The maximum gap near the Fermi level and distance to the site's neighbours of point defects in crystals that contain oxygen

The 17 point defects in crystals that contain oxygen in the following table are characterised by their maximum gap near the Fermi level and distance to the site's neighbours, each value being the result of a calculation with PBEsol in VASP.

```
crystal     crystal structure                                          defect  max. gap near the Fermi level (eV)  mean distance to neighbours (Å)
SrTiO3       cubic perovskite                      Ni-doped, cell of 40 atoms                                0.52                             1.90
MgZn3O4                  P3m1                                        8.33% In                                0.76                             2.10
ZnO                      Imm2  25% N, −4.5% biaxial strain in the (110) plane                                0.77                             1.91
Mg2Zn2CdO5                 Cm                                         16.7% Y                                1.07                             2.13
Mg3Zn2O5                 Immm                                          10% As                                1.10                             2.60
HfTi3O8                  P2/m                       V-doped, cell of 24 atoms                                1.21                             1.94
ZnCdSiO4           I2_12_12_1                      In-doped, cell of 28 atoms                                1.57                             2.05
Na3SbO4                 P-43n                       P-doped, cell of 32 atoms                                2.17                             1.57
KLaTi2O6               P4/mmm                                          25% Sb                                2.35                             1.99
Ba2H3NO6                P-62m                      Sr-doped, cell of 24 atoms                                2.48                             2.79
ZrHf3O8                  Amm2                       N-doped, cell of 24 atoms                                3.07                             2.08
CaTiSiO5                 C2/c                      Sc-doped, cell of 32 atoms                                3.17                             2.28
La2O3                    Ia-3                      Sc-doped, cell of 40 atoms                                3.28                             2.20
Mg2TiSiO6                  R3                      Ga-doped, cell of 40 atoms                                3.28                             1.97
LaYNb2O8                   C2                      Sn-doped, cell of 24 atoms                                3.47                             2.00
RbReO4                 I4_1/a                      Tc-doped, cell of 24 atoms                                3.79                             1.71
SiO2               P2_12_12_1                      Ga-doped, cell of 24 atoms                                5.17                             1.82
```

The largest distance to the site's neighbours in the table belongs to Sr-doped Ba2H3NO6 and the smallest to P-doped Na3SbO4, the two values being 2.79 Å and 1.57 Å. No clear connection between the distance to the site's neighbours and the maximum gap near the Fermi level can be made out in this table. MgZn3O4 with 8.33% In and N-doped ZrHf3O8 have nearly the same distance to the site's neighbours, 2.10 Å and 2.08 Å, but their maximum gaps near the Fermi level differ clearly, at 0.76 eV and 3.07 eV.